### Calculated lattice parameter a, transverse speed of sound and elastic constant C11 of crystals of space group R3

The table below lists the lattice parameter a, transverse speed of sound and elastic constant C11 of 13 crystals of space group R3, all calculated with PBE in CP2K.

\begin{tabular}{lrrr}
\hline
crystal & a (Å) & transverse speed of sound (km/s) & C11 (GPa) \\
\hline
Co3IrSi4 & 6.395 & 3.4 & 345.4 \\
Zn2GePbO6 & 5.320 & 2.9 & 264.0 \\
Mg2HfGeO6 & 5.212 & 3.6 & 296.0 \\
Mg2ZrGeO6 & 5.247 & 4.0 & 283.1 \\
GaIn2BiO6 & 5.608 & 2.6 & 233.0 \\
CsInPb2F6 & 6.987 & 1.3 & 40.1 \\
NaLiTaNbO6 & 5.325 & 3.0 & 183.4 \\
HfZn2GeO6 & 5.203 & 3.5 & 342.7 \\
CsNaPb2F6 & 6.595 & 1.4 & 47.1 \\
TiZn2GeO6 & 5.126 & 3.8 & 330.4 \\
MgCdSn2O6 & 5.496 & 3.0 & 246.9 \\
AlGaIn2O6 & 5.286 & 3.5 & 311.8 \\
NaLiTa2O6 & 5.305 & 3.3 & 216.6 \\
\hline
\end{tabular}

Mg2ZrGeO6 stands out with the highest transverse speed of sound in the table (4.0 km/s), and CsInPb2F6 has the lowest transverse speed of sound (1.3 km/s). Crystals with a higher transverse speed of sound mostly have a smaller lattice parameter a, though the trend is not strict.

An exception to this trend shows up with Co3IrSi4 and Zn2GePbO6. Although Co3IrSi4 has the higher transverse speed of sound of the two (3.4 km/s against 2.9 km/s), its lattice parameter a is larger, at 6.395 Å against 5.320 Å. Splitting the table helps here: crystals that contain lead (3 of them) average 1.9 km/s in transverse speed of sound, the remaining ones 3.4 km/s.